## Calculated values of Fermi velocity and density of states near the Fermi level for crystals of three elements

Calculations with PBEsol in VASP were made for 10 crystals of three elements, and the Fermi velocity and density of states near the Fermi level obtained from them are listed below.

| crystal | mean Fermi velocity (×10⁵ m/s) | DOS within 0.2 eV of the Fermi level (states/eV per atom) |
|---|---|---|
| V2FeAu (P4/mmm) | 2.447 | 1.40 |
| HfVSi2 (R-3m) | 2.715 | 0.82 |
| VZn2Ge (P4/mmm) | 2.906 | 0.84 |
| Ti2NiMo (Heusler) | 3.469 | 0.53 |
| NiPtW2 (Pmmm) | 3.557 | 0.80 |
| NbMnC2 (Amm2) | 3.558 | 0.53 |
| Al2NiMo (Heusler) | 3.800 | 0.85 |
| MgNbC2 (P4/mmm) | 4.679 | 0.48 |
| Sn2CO (R-3m) | 6.167 | 0.39 |
| LiGaPd2 (Heusler) | 6.308 | 0.44 |

The highest Fermi velocity in the table was that of LiGaPd2, 6.308 ×10⁵ m/s, and the lowest was that of V2FeAu, 2.447 ×10⁵ m/s. In most cases, a crystal with a higher Fermi velocity than another had a lower density of states near the Fermi level.

One exception was Al2NiMo: its Fermi velocity was higher than that of Ti2NiMo (3.800 ×10⁵ m/s against 3.469 ×10⁵ m/s), yet its density of states near the Fermi level, 0.85 states/eV per atom, was higher than the 0.53 states/eV per atom of Ti2NiMo. For the 3 crystals that contain vanadium, the mean Fermi velocity was 2.689 ×10⁵ m/s. For the rest of the table it was 4.505 ×10⁵ m/s.